The following table contains maximum lasting d-shell moment and quasiparticle mass enhancement for 13 crystals that contain carbon. The values were calculated with w2dynamics at the PBEsol+DMFT level. Structural relaxation was carried out in advance with r2SCAN. DMFT describes the paramagnet at 600 K. It cannot be concluded from calculations of this kind that all of these crystals can be made. Some exist only on paper.

```
crystal          max. lasting moment of a d shell (μB)  mass enhancement
VWC2 (P4/mmm)                                    0.218             1.195
Ta3VC4 (Pm-3m)                                   0.296             1.191
TiMo3CN3 (P3m1)                                  0.160             1.161
MoSi3C4 (P3m1)                                   0.150             1.128
Ti2AlC (R-3m)                                    0.039             1.099
Nb4CN2 (I-4m2)                                   0.109             1.093
NbSi2C3 (P3m1)                                   0.154             1.069
NbSiC2 (P6_3mc)                                  0.095             1.069
TiC (WC type)                                    0.000             1.057
TiWSiC3 (P3m1)                                   0.091             1.046
TaNb2WC2 (P3m1)                                  0.061             1.045
TiTa3C4 (Pmmm)                                   0.026             1.024
Zr3NbC4 (Cmmm)                                   0.000             1.016
```

The largest quasiparticle mass enhancement in the table is found for VWC2 (1.195), the smallest for Zr3NbC4 (1.016). Crystals with a larger quasiparticle mass enhancement tend to have a larger maximum lasting d-shell moment as well. This tendency is not followed by Ti2AlC and NbSi2C3. Although Ti2AlC has the larger quasiparticle mass enhancement (1.099 against 1.069), its maximum lasting d-shell moment is smaller (0.039 μB against 0.154 μB). When the 5 crystals that contain niobium are taken separately, their mean quasiparticle mass enhancement is 1.058, against 1.113 for all others.